In SevenNet, with SevenNet-0, the distance to the site's neighbours and change in volume per atom were calculated for 15 phosphorus-doped crystals, and the table reports the results.

```
crystal  crystal structure                     defect  mean distance to neighbours (Å)  change in volume (%)
LiHS                Pmc2_1  P-doped, cell of 24 atoms                            1.453                  0.45
Si5GeC4                 Cm  P-doped, cell of 30 atoms                            1.863                 −0.07
SrWO4               I4_1/a  P-doped, cell of 24 atoms                            2.193                  4.77
GeO2              P4_12_12  P-doped, cell of 24 atoms                            2.203                  3.80
TiSi4C5                R3m  P-doped, cell of 40 atoms                            2.207                  3.14
Si4GeC3              P-43m  P-doped, cell of 32 atoms                            2.251                 −1.13
TiO2              I4_1/amd  P-doped, cell of 30 atoms                            2.336                  3.36
TiSiC2                P3m1  P-doped, cell of 36 atoms                            2.363                  1.60
Si11Ge3                 Cm  P-doped, cell of 28 atoms                            2.369                 −0.44
Si9Ge5                 R3m  P-doped, cell of 42 atoms                            2.411                 −0.42
BaZrO3    cubic perovskite  P-doped, cell of 40 atoms                            2.413                  3.06
SiGe5                 P3m1  P-doped, cell of 36 atoms                            2.443                 −0.07
Si3Sn                   Cm  P-doped, cell of 24 atoms                            2.494                  0.20
ZrHfC2                R-3m  P-doped, cell of 28 atoms                            2.497                  2.48
Ba2I2O                Ibam  P-doped, cell of 50 atoms                            3.044                  2.11
```

Between the change in volume per atom and the distance to the site's neighbours, no clear relation can be seen in these results. The largest distance to the site's neighbours in the table belongs to P-doped Ba2I2O (3.044 Å), the smallest to P-doped LiHS (1.453 Å).